Maximum atomic spin moment and gap between filled and empty levels across point defects in crystals that contain yttrium

The table below lists the maximum atomic spin moment and gap between filled and empty levels of 10 point defects in crystals that contain yttrium, calculated with HSE06 in the unnamed plane-wave code. The crystal structures used here had been relaxed beforehand with r2SCAN.

```
crystal,crystal structure,defect,max. spin moment of an atom (μB),gap between filled and empty levels (eV)
YScTa2O8,P2,"Zr-doped, cell of 48 atoms",0.075,0.0
YScAlInO6,R3,"Zn-doped, cell of 40 atoms",0.128,0.0
YAlO3,R32,"Mg-doped, cell of 40 atoms",0.166,0.2
LaYO3,R32,"Sr-doped, cell of 30 atoms",0.177,0.0
YGaO3,Pnma,"Cd-doped, cell of 40 atoms",0.223,0.7
YVO4,I4_1/a,"Ti-doped, cell of 24 atoms",0.342,0.2
YS2,C2/m,"Zr-doped, cell of 24 atoms",0.539,0.6
Y2Sc4O9,R3,"Sc vacancy (5-fold site), cell of 59 atoms",0.559,1.8
YSiTe3,–,"Si-on-Te antisite, sheet, cell of 40 atoms",0.559,1.4
LuYTa2O8,C2,"far pair of N dopants, cell of 24 atoms",0.604,1.6
```

On the whole, the larger the gap between filled and empty levels, the larger the maximum atomic spin moment. Mg-doped YAlO3 goes against the trend when set beside Sr-doped LaYO3. Its gap between filled and empty levels is larger, 0.2 eV against 0.0 eV, while its maximum atomic spin moment is smaller, 0.166 μB against 0.177 μB.